# Table: density of states near the Fermi level and defect formation energy for point defects in crystals that contain copper

For this entry we calculated the density of states near the Fermi level and defect formation energy of 11 point defects in crystals that contain copper, using PBEsol as implemented in Quantum ESPRESSO.

\begin{tabular}{lrrrr}
\hline
crystal & crystal structure & defect & DOS within 0.4 eV of the Fermi level (states/eV per atom) & defect formation energy (eV) \\
\hline
ZnCu6Ge & P-6m2 & Cu vacancy (site 2 of 2), cell of 23 atoms & 0.32 & 0.7 \\
Al3Ni2Cu & Cmmm & Cu-on-Ni antisite, cell of 24 atoms & 0.27 & 0.9 \\
YTaCu2Si4 & P4mm & Cu-on-Ta antisite, cell of 32 atoms & 0.37 & 2.9 \\
ZnCuO2 & P3m1 & Zn vacancy, cell of 35 atoms & 0.78 & 4.1 \\
Ti2AlCu & Pmmm & Ti-on-Cu antisite, cell of 32 atoms & 0.96 & 0.6 \\
Li3Cu2O4 & C2/m & N interstitial, cell of 28 atoms & 0.22 & 2.5 \\
ZrCuSiAs & P4/nmm & Zr vacancy, cell of 31 atoms & 0.27 & 4.2 \\
SrCu2Ge2 & I4/mmm & Cu vacancy, cell of 24 atoms & 0.37 & 1.0 \\
AlCu3 & Pmmn & Cu-on-Al antisite, cell of 32 atoms & 0.31 & 1.1 \\
YAl8Cu4 & I4/mmm & Y-on-Al antisite (14-fold site), cell of 26 atoms & 0.32 & 0.9 \\
ScZrCu2 & P4/mmm & Sc vacancy, cell of 31 atoms & 0.99 & 2.3 \\
\hline
\end{tabular}

The defect formation energy ranges from 0.6 eV for the Ti-on-Cu antisite in Ti2AlCu up to 4.2 eV for the Zr vacancy in ZrCuSiAs. As far as this table goes, the defect formation energy and the density of states near the Fermi level are not related in any obvious way. The 4 crystals that contain aluminium have a mean defect formation energy of 0.9 eV. The others average 2.5 eV.

We treat the defects as neutral, and the defect energies are given for exchange of atoms with the pure elements.